## Calculated minimum optical phonon frequency, elastic constant C13, transverse speed of sound and elastic constant C33 for crystals of space group P4mm

The table lists minimum optical phonon frequency, elastic constant C13, transverse speed of sound and elastic constant C33 for 9 crystals of space group P4mm, calculated with PBEsol in VASP 6.6.1.

```
crystal    min. optical phonon at Γ (cm⁻¹)  C13 (GPa)  transverse speed of sound (km/s)  C33 (GPa)
NbAlPtRu                            101.60     201.14                             2.755      311.9
Al3PtRhIr                            59.30     189.00                             2.767      253.4
TiTaCuRu                            112.45     173.60                             2.564      262.0
TaAlCoPt                            100.41     173.46                             2.798      345.2
Al3PtRhRu                            92.99     136.11                             3.188      378.2
ReMoO6                               53.49     114.34                             4.230      343.4
TiPbSeO2                             99.15      74.11                             2.269      104.0
GaInSbP                              19.72      37.56                             1.510       76.5
CsRbICl                              24.46       4.42                             1.184       13.1
```

A higher elastic constant C13 tends to go with a higher minimum optical phonon frequency in this set. Compare Al3PtRhIr with TaAlCoPt: elastic constant C13 189.00 GPa and 173.46 GPa, minimum optical phonon frequency 59.30 cm⁻¹ and 100.41 cm⁻¹. Here the higher elastic constant C13 comes with the lower minimum optical phonon frequency. TiTaCuRu has the highest minimum optical phonon frequency in the table, 112.45 cm⁻¹, and GaInSbP the lowest, 19.72 cm⁻¹.